### Computed surface energy and mean nearest-neighbour distance of films that contain palladium

UPET was used to compute the surface energy and mean nearest-neighbour distance of 14 films that contain palladium with PET-OMat-S. The table collects the results.

```
crystal          crystal structure    film  surface energy (J/m²)  mean nearest-neighbour distance (Å)
InCuAgPd(11-20)               P3m1   9.1 Å                   0.60                                2.593
NiPdSi2(100)                  P2_1  13.4 Å                   0.79                                2.378
Mg4ZnPd(100)                  C2/m   5.1 Å                   0.64                                2.768
CoPdSn2(10-10)               P-3m1  10.2 Å                   0.95                                2.596
NiPdSi(10-10)                P-62m   5.3 Å                   1.68                                2.336
MnZnPd2(110)                  Pmmm   6.7 Å                   1.17                                2.639
PdAs2O6(11-20)               P-31m   7.3 Å                   0.85                                1.841
InPdSn2(11-20)               P-3m1   6.7 Å                   0.51                                2.759
YNbPd(110)                    I4mm   4.6 Å                   1.07                                2.695
NiPd(11-20)                WC type   8.1 Å                   1.61                                2.488
AlPd(110)                CsCl type   6.5 Å                   1.08                                2.621
Pd2SiGe(010)                P2_1/m   6.9 Å                   1.05                                2.421
PdIr4(100)                    C2/m  11.9 Å                   2.42                                2.650
Pd2Pt7(0001)                 P-31m   6.8 Å                   1.44                                2.784
```

At the top for surface energy stands PdIr4(100), with 2.42 J/m². At the bottom stands InPdSn2(11-20), with 0.51 J/m². There is no obvious pattern between the surface energy and the mean nearest-neighbour distance in these data.